**Point defects in crystals that contain sulfur: calculated maximum shift of a host atom, outward shift of the neighbours and defect formation energy**

In what follows, 10 point defects in crystals that contain sulfur are compared by their maximum shift of a host atom, outward shift of the neighbours and defect formation energy, all calculated with PET-OMat-S+D3(BJ) in UPET.

```json
[
  {"crystal": "W2TeS3", "crystal structure": "P3m1", "defect": "Te vacancy, cell of 23 atoms", "max. shift of a host atom (Å)": 0.04, "mean outward shift of neighbours (Å)": -0.03, "defect formation energy (eV)": 1.874},
  {"crystal": "ZrHfSe3S", "crystal structure": "P3m1", "defect": "Hf vacancy, cell of 23 atoms", "max. shift of a host atom (Å)": 0.07, "mean outward shift of neighbours (Å)": -0.05, "defect formation energy (eV)": 7.085},
  {"crystal": "Mo4TeSeS6", "crystal structure": "Cm", "defect": "S-on-Mo antisite (site 4 of 4), cell of 24 atoms", "max. shift of a host atom (Å)": 0.12, "mean outward shift of neighbours (Å)": 0.08, "defect formation energy (eV)": 4.842},
  {"crystal": "Ga4Se3S", "crystal structure": "R3m", "defect": "Ga-on-Se antisite (site 2 of 3), cell of 32 atoms", "max. shift of a host atom (Å)": 0.20, "mean outward shift of neighbours (Å)": 0.16, "defect formation energy (eV)": 2.959},
  {"crystal": "WMoTeS3", "crystal structure": "P3m1", "defect": "Te-on-Mo antisite, cell of 24 atoms", "max. shift of a host atom (Å)": 0.27, "mean outward shift of neighbours (Å)": 0.22, "defect formation energy (eV)": 4.450},
  {"crystal": "Cd6SeS5", "crystal structure": "Cm", "defect": "Cd vacancy (site 3 of 6), cell of 23 atoms", "max. shift of a host atom (Å)": 0.30, "mean outward shift of neighbours (Å)": -0.15, "defect formation energy (eV)": 3.853},
  {"crystal": "Cd3TeSeS", "crystal structure": "P3m1", "defect": "Te-on-S antisite, −1.5% biaxial strain in the (0001) plane, cell of 24 atoms", "max. shift of a host atom (Å)": 0.39, "mean outward shift of neighbours (Å)": 0.20, "defect formation energy (eV)": 0.720},
  {"crystal": "MgZnCd2S4", "crystal structure": "Pm", "defect": "Mg vacancy, −1.2% biaxial strain in the (001) plane, cell of 31 atoms", "max. shift of a host atom (Å)": 0.46, "mean outward shift of neighbours (Å)": -0.15, "defect formation energy (eV)": 5.581},
  {"crystal": "ZnS", "crystal structure": "R3m", "defect": "S vacancy (site 4 of 7), cell of 41 atoms", "max. shift of a host atom (Å)": 0.62, "mean outward shift of neighbours (Å)": -0.28, "defect formation energy (eV)": 2.096},
  {"crystal": "Ga2SeS", "crystal structure": "P-3m1", "defect": "Ga-on-Se antisite (site 1 of 2), cell of 48 atoms", "max. shift of a host atom (Å)": 0.65, "mean outward shift of neighbours (Å)": 0.25, "defect formation energy (eV)": 2.960}
]
```

Judging from this table, the defect formation energy says little about the outward shift of the neighbours. With 7.085 eV, the Hf vacancy in ZrHfSe3S has the highest defect formation energy in the table, and the Te-on-S antisite in Cd3TeSeS has the lowest, at 0.720 eV.